This table gathers calculated values of mean nearest-neighbour distance, band gap and electron affinity for 13 films that contain oxygen. The calculations used r2SCAN and were run in VASP 6.6.1.

| crystal | crystal structure | film | mean nearest-neighbour distance (Å) | band gap (eV) | electron affinity (eV) |
|---|---|---|---|---|---|
| PbO2(100) | rutile | 7.5 Å | 2.14 | 0.703 | 7.13 |
| ZrGeO4(100) | Cmmm | 13.1 Å | 1.91 | 1.629 | 6.47 |
| Au2O3(010) | Fdd2 | 6.4 Å | 1.97 | 0.342 | 6.36 |
| ZnSnO3(0001) | R-3 | 9.4 Å | 1.98 | 2.731 | 4.33 |
| MgZn2O3(010) | Imm2 | 9.7 Å | 1.92 | 2.244 | 4.07 |
| SiO2(001) | rutile | 6.7 Å | 1.70 | 3.215 | 3.94 |
| ScAl2GaO6(10-10) | P-3m1 | 10.9 Å | 1.87 | 2.992 | 3.24 |
| Si2N2O(110) | Cmc2_1 | 4.7 Å | 1.63 | 3.956 | 3.05 |
| HfSiO4(100) | P-42_1m | 4.5 Å | 1.68 | 5.623 | 2.89 |
| Na2SeO4(010) | Fddd | 5.2 Å | 1.85 | 4.543 | 2.69 |
| HfO2(100) | P4_2/nmc | 3.6 Å | 1.98 | 4.462 | 1.96 |
| MgSiO3(001) | C2/c | 4.9 Å | 1.69 | 4.073 | 1.94 |
| LaLuY2O6(010) | Cm | 3.6 Å | 2.14 | 3.154 | 1.60 |

Crystals with a larger band gap tend to have a smaller electron affinity. Compare HfSiO4(100) and LaLuY2O6(010): the band gap is larger for HfSiO4(100) (5.623 eV against 3.154 eV), while the electron affinity of HfSiO4(100) is larger (2.89 eV against 1.60 eV).